Calculated maximum shift of a host atom, outward shift of the neighbours and defect formation energy for gallium vacancies

Below are maximum shift of a host atom, outward shift of the neighbours and defect formation energy of 7 gallium vacancies. All values come from PET-MAD-S 1.6 calculations in UPET.

| crystal | crystal structure | defect | max. shift of a host atom (Å) | mean outward shift of neighbours (Å) | defect formation energy (eV) |
|---|---|---|---|---|---|
| GaCuO2 | P6_3/mmc | Ga vacancy, cell of 31 atoms | 0.15 | 0.15 | 7.632 |
| BaGa6Ir | P4/mmm | Ga vacancy (next to 5 Ga), cell of 31 atoms | 0.15 | 0.12 | 0.948 |
| YGa3 | Cu3Au type | Ga vacancy, cell of 31 atoms | 0.09 | -0.05 | 0.127 |
| GaRu3 | P6_3/mmc | Ga vacancy, cell of 23 atoms | 0.11 | -0.06 | 2.692 |
| AlGaPN | Pmm2 | Ga vacancy, cell of 31 atoms | 0.55 | -0.07 | 2.453 |
| AlGaCu2Se4 | I-4 | Ga vacancy, cell of 39 atoms | 0.14 | -0.12 | 2.518 |
| GaCu2BSe4 | I-4 | Ga vacancy, cell of 31 atoms | 0.15 | -0.13 | 2.316 |

The defect formation energy ranges from 0.127 eV for the Ga vacancy in YGa3 to 7.632 eV for the Ga vacancy in GaCuO2. The maximum shift of a host atom varies without clear regard to the defect formation energy. Of the crystals listed, 3 contain copper. Their mean defect formation energy is 4.155 eV, compared with 1.555 eV for the others.